The table lists the elastic constant C11 and shear modulus of 14 crystals that contain niobium, calculated with PBEsol in the unnamed code.

\begin{tabular}{lrrr}
\hline
crystal & structure & C11 (GPa) & shear modulus (GPa) \\
\hline
Ta4NbC4 & I4/m & 569.89 & 185.7 \\
Nb3AlC2 & P6\_3/mmc & 408.80 & 146.3 \\
NbCo2 & cubic Laves & 402.34 & 130.4 \\
Nb6CN2 & P-31m & 435.91 & 127.7 \\
Sr2ScNbO6 & Fm-3m & 328.47 & 97.1 \\
NbAlRhRu & P4mm & 336.47 & 92.9 \\
Sr2ScNbO6 & P4/mmm & 343.38 & 90.0 \\
Ta2NbP3 & P-3m1 & 304.52 & 84.8 \\
Ba2NbInO6 & P4/mmm & 295.70 & 83.1 \\
NbGaRhRu & P4mm & 313.94 & 77.8 \\
Nb3Bi & Pm-3n & 306.85 & 72.8 \\
NbAlCu2 & P4/mmm & 197.68 & 62.5 \\
NbAl2Ni & I-4m2 & 192.05 & 48.8 \\
TiNbC & R3m & 329.88 & 32.6 \\
\hline
\end{tabular}

The elastic constant C11 ranges from 192.05 GPa for NbAl2Ni to 569.89 GPa for Ta4NbC4. In most cases the shear modulus is higher where the elastic constant C11 is higher.

TiNbC deviates from this trend: its elastic constant C11 (329.88 GPa) exceeds that of Ba2NbInO6 (295.70 GPa), yet its shear modulus (32.6 GPa) is lower than that of Ba2NbInO6 (83.1 GPa). Averaged over the 4 crystals that contain carbon, the elastic constant C11 is 436.12 GPa. The other crystals average 302.14 GPa.